Values of Young's modulus and formation energy for 10 crystals that contain silicon. They were calculated in UPET with PET-OMat-S.

```
crystal        structure  Young's modulus (GPa)  formation energy (eV/atom)
Si7C5                 Cm                    128                      0.4628
Si4Ge3C            P-43m                    128                      0.2043
Nb3Co3Si2GeSn         Pm                    144                     −0.3047
TiTaSi2             Pmm2                    126                     −0.3826
Co3RuSi8            Pmmm                    139                     −0.3868
TiMoSi2             Pmm2                    207                     −0.3919
NiPdSi          P6_3/mmc                    176                     −0.5029
Mg3SiGe2N6          P31c                    194                     −0.5825
CoNi2Pt4IrSi8         Cm                    204                     −0.6068
Hf3IrSi4              Pm                    176                     −0.6198
```

The formation energy mostly runs against the Young's modulus. A higher Young's modulus tends to mean a lower formation energy. Compare TiMoSi2 with Hf3IrSi4. TiMoSi2 has the higher Young's modulus (207 GPa against 176 GPa), but its formation energy is higher (−0.3919 eV/atom against −0.6198 eV/atom). The Young's modulus of TiMoSi2 is 207 GPa, the highest here. The Young's modulus of TiTaSi2 is 126 GPa, the lowest here.